## Computed formation energy, mean nearest-neighbour distance and density for crystals that contain tin

For 7 crystals that contain tin, the formation energy, mean nearest-neighbour distance and density were calculated with PW91, using SIESTA 5.4.2. The results are given in the following table.

```
crystal             formation energy (eV/atom)  mean nearest-neighbour distance (Å)  density (g/cm³)
Si3Sn (P-4m2)                           0.1234                                 2.47             3.46
Li5Sn2 (R-3m)                          -0.4153                                 2.81             3.53
Si5Ge5Sn2 (Cm)                          0.0972                                 2.49             4.17
Sc9InSn2B3 (P-3m1)                     -0.5907                                 2.52             4.32
Si3GeSn2N8 (Pm)                        -0.3967                                 1.84             4.71
KScSn2O6 (Pmm2)                        -2.0871                                 2.11             4.91
Sn6Se5S (C2/m)                         -0.4979                                 3.00             5.65
```

In most cases, a higher formation energy was accompanied by a lower density. A comparison of Si5Ge5Sn2 and Li5Sn2 gave a contrary result: Si5Ge5Sn2 had a higher formation energy (0.0972 eV/atom, against -0.4153 eV/atom for Li5Sn2), but its density was higher (4.17 g/cm³, against 3.53 g/cm³). The formation energy was highest for Si3Sn, at 0.1234 eV/atom, and lowest for KScSn2O6, at -2.0871 eV/atom. PW91 usually gives volumes slightly larger than measured ones, and therefore densities that are slightly too low.